**Formation energy, density and volume per atom of crystals of space group P3m1**

Here we list 9 crystals of space group P3m1 together with their formation energy, density and volume per atom. The values are results of rev-vdW-DF2 calculations that we run in VASP 6.6.1.

```
crystal     formation energy (eV/atom)  density (g/cm³)  volume per atom (Å³)
Ga2InB3Sb6                       0.308              6.4                  21.9
WSn3Te5Se3                      -0.012              7.2                  27.3
TaWTe3S                         -0.319              9.0                  24.0
GaIn7GeSe7                      -0.346              5.4                  28.7
Zn2SnTeSe2                      -0.358              5.5                  26.9
ScGe2BiSe5                      -0.643              5.8                  25.1
NbW3Se6S2                       -0.714              8.1                  20.2
Ta3WSe7S                        -0.783              8.5                  21.4
PtAsF                           -0.816              9.6                  16.7
```

- Crystals with a larger volume per atom mostly have a lower density.
- The tendency does not hold for WSn3Te5Se3 and ScGe2BiSe5. With 27.3 Å³ against 25.1 Å³, WSn3Te5Se3 has the larger volume per atom, yet its density (7.2 g/cm³) is higher than that of ScGe2BiSe5 (5.8 g/cm³).
- The higher density of WSn3Te5Se3 comes from heavier atoms. Its mean atomic mass is 118 u, while ScGe2BiSe5 has 88 u, and this outweighs the larger volume per atom of WSn3Te5Se3.
- The table places PtAsF at one end of the density range, with 9.6 g/cm³, and GaIn7GeSe7 at the other, with 5.4 g/cm³.